For this entry we calculated the density of states near the Fermi level and net spin moment per atom of 10 crystals of three elements, using PBEsol as implemented in GPAW 26.7.0. We did not relax the structures again here. They come from an earlier relaxation with PBE+D3(BJ). Keep in mind that the mean atomic mass is fixed by the formula and is not an output of the calculations.

| crystal | DOS within 0.2 eV of the Fermi level (states/eV per atom) | net moment per atom (μB) | mean atomic mass (u) |
|---|---|---|---|
| TaReS4 (P-6m2) | 0.697 | 0.00 | 82.57 |
| TiPtTe4 (P2/m) | 0.600 | 0.00 | 125.56 |
| VCrS4 (P-6m2) | 0.474 | 0.04 | 38.53 |
| VNiS4 (P-6m2) | 0.613 | 0.05 | 39.65 |
| VWS4 (P-6m2) | 0.424 | 0.08 | 60.50 |
| VMoS4 (P-6m2) | 0.428 | 0.08 | 45.86 |
| VBiTe4 (P-6m2) | 0.623 | 0.12 | 128.39 |
| HfVSe4 (C2/m) | 0.519 | 0.18 | 90.89 |
| TaFeS4 (P-6m2) | 0.643 | 0.23 | 60.84 |
| FeSbS4 (P-6m2) | 0.524 | 0.28 | 50.97 |

Plotting the density of states near the Fermi level against the net spin moment per atom for this set gives no clear pattern.